# Computed net spin moment per atom and formation energy across crystals of space group P-31m

For 14 crystals of space group P-31m, the net spin moment per atom and formation energy were calculated in VASP at the PBEsol level and are listed below.

| crystal | net moment per atom (μB) | formation energy (eV/atom) |
|---|---|---|
| Li2MnF6 | 0.333 | -2.66 |
| BaMo2O6 | 0.210 | -2.30 |
| MnP2O6 | 0.556 | -2.00 |
| LaCrTeO6 | 0.222 | -2.00 |
| NiP2O6 | 0.222 | -1.81 |
| CrSb2O6 | 0.419 | -1.45 |
| MnAs2O6 | 0.556 | -1.38 |
| NiSb2O6 | 0.222 | -1.26 |
| NiAs2O6 | 0.222 | -1.17 |
| SrNi2O6 | 0.222 | -1.10 |
| Al6Co2Ni | 0.126 | -0.24 |
| Mn2Ir7 | 0.316 | -0.08 |
| Fe2Ir7 | 0.455 | -0.01 |
| Ni2Rh7 | 0.000 | 0.05 |

The 6 crystals that contain nickel have a mean net spin moment per atom of 0.169 μB. The others average 0.383 μB. No clear relation between formation energy and net spin moment per atom shows up in this table.